The table lists the elastic constant C33, lattice parameter a and minimum direct gap of 9 crystals of space group P-4m2 that contain tellurium, which we calculate with PBEsol in GPAW.

| crystal | C33 (GPa) | a (Å) | minimum direct gap (eV) |
|---|---|---|---|
| NaMgCuTe2 | 65.98 | 4.47 | 1.011 |
| Zn2TeS | 84.39 | 4.05 | 0.912 |
| NaLiHgTe2 | 47.56 | 4.73 | 0.389 |
| MgZnTe2 | 60.18 | 4.39 | 1.549 |
| LiIn3P2Te2 | 54.11 | 4.27 | 0.709 |
| Zn2TeSe | 78.54 | 4.14 | 0.943 |
| Be4Te3Se | 104.48 | 3.89 | 1.744 |
| NaCdCuTe2 | 66.62 | 4.50 | 0.283 |
| NaZnCuTe2 | 73.08 | 4.38 | 0.443 |

Crystals with a larger lattice parameter a mostly have a lower elastic constant C33. One exception involves NaCdCuTe2 and LiIn3P2Te2. The lattice parameter a of NaCdCuTe2 is larger (4.50 Å against 4.27 Å), but its elastic constant C33 is higher (66.62 GPa against 54.11 GPa). Be4Te3Se shows the highest elastic constant C33 in the table (104.48 GPa), while NaLiHgTe2 shows the lowest (47.56 GPa).